Results for crystals of three elements: volume per atom, formation energy and density

The table lists the volume per atom, formation energy and density of 16 crystals of three elements, calculated with PBE+D3(BJ) in Quantum ESPRESSO.

| crystal | structure | volume per atom (Å³) | formation energy (eV/atom) | density (g/cm³) |
|---|---|---|---|---|
| B6PN5 | P-6m2 | 10.16 | −0.52 | 2.260 |
| ZnSiN2 | R3m | 10.49 | −0.56 | 4.809 |
| GaBP2 | R3m | 15.62 | −0.16 | 3.786 |
| Al4SeS3 | P3m1 | 22.17 | −0.85 | 2.650 |
| AlAgCl4 | C2/m | 22.55 | −1.21 | 3.396 |
| AuHg3S2 | Pmma | 23.70 | 0.00 | 10.078 |
| SnSeS | P2_1/m | 24.07 | −0.45 | 5.283 |
| In2Se2S | P3m1 | 24.50 | −0.53 | 5.689 |
| BiSbS3 | P2_1/m | 24.67 | −0.42 | 5.748 |
| Cd2PCl | P3m1 | 27.68 | −0.34 | 4.367 |
| NaBiCl4 | C2/m | 28.09 | −1.38 | 3.682 |
| In4Se3S | P-6m2 | 28.40 | −0.50 | 5.323 |
| In4Se3S | Pm | 28.43 | −0.51 | 5.317 |
| CdAsTe3 | C2/m | 30.82 | 0.03 | 6.144 |
| CdSbTe3 | C2/m | 32.82 | 0.02 | 6.244 |
| GeSn2Pb | Pmm2 | 33.91 | 0.16 | 6.332 |

The highest formation energy in the table belongs to GeSn2Pb (0.16 eV/atom), the lowest to NaBiCl4 (−1.38 eV/atom). Sorting by formation energy roughly sorts by density too: a higher formation energy mostly goes with a higher density.

GaBP2 and In2Se2S break the pattern. GaBP2 has the higher formation energy, −0.16 eV/atom to −0.53 eV/atom, but its density is lower, 3.786 g/cm³ to 5.689 g/cm³. Likewise, B6PN5 has a higher formation energy than NaBiCl4 (−0.52 eV/atom against −1.38 eV/atom) but a density that is lower (2.260 g/cm³ against 3.682 g/cm³). Similar formation energies do not imply similar densities: B6PN5 and In2Se2S have formation energies of −0.52 eV/atom and −0.53 eV/atom but densities of 2.260 g/cm³ and 5.689 g/cm³.